**Crystals of the Cu3Au type, with lattice parameter a, shear modulus and elastic constant C11**

Below are 15 crystals of the Cu3Au type, each with its lattice parameter a, shear modulus and elastic constant C11 as calculated with AM05 in VASP.

| crystal | a (Å) | shear modulus (GPa) | C11 (GPa) |
|---|---|---|---|
| Co3Pt | 3.598 | 118 | 326.9 |
| MnPt3 | 3.863 | 111 | 359.9 |
| ScPt3 | 3.946 | 111 | 335.2 |
| FeNi3 | 3.483 | 109 | 312.9 |
| CoPt3 | 3.819 | 109 | 373.4 |
| MnNi3 | 3.500 | 108 | 287.8 |
| Ni3Pt | 3.593 | 105 | 321.7 |
| NiPt3 | 3.815 | 103 | 373.3 |
| GaIr3 | 3.828 | 100 | 380.6 |
| InIr3 | 3.930 | 99 | 356.1 |
| ScGa3 | 4.048 | 47 | 149.9 |
| Au3Pd | 4.020 | 34 | 207.6 |
| NiAu3 | 3.941 | 33 | 207.8 |
| ScIn3 | 4.458 | 28 | 102.1 |
| Mg3Sc | 4.488 | 17 | 48.3 |

Crystals with a larger lattice parameter a mostly have a lower shear modulus. ScPt3 and NiPt3 go against this. ScPt3 has the larger lattice parameter a, 3.946 Å to 3.815 Å, while its shear modulus of 111 GPa is higher than the 103 GPa of NiPt3. A further exception is MnPt3 compared with Ni3Pt. By lattice parameter a, MnPt3 comes out ahead with 3.863 Å against 3.593 Å. Its shear modulus is nonetheless higher, 111 GPa against 105 GPa. If we group by whether the crystals contain platinum, the 6 that do average 110 GPa in shear modulus, and the others 64 GPa.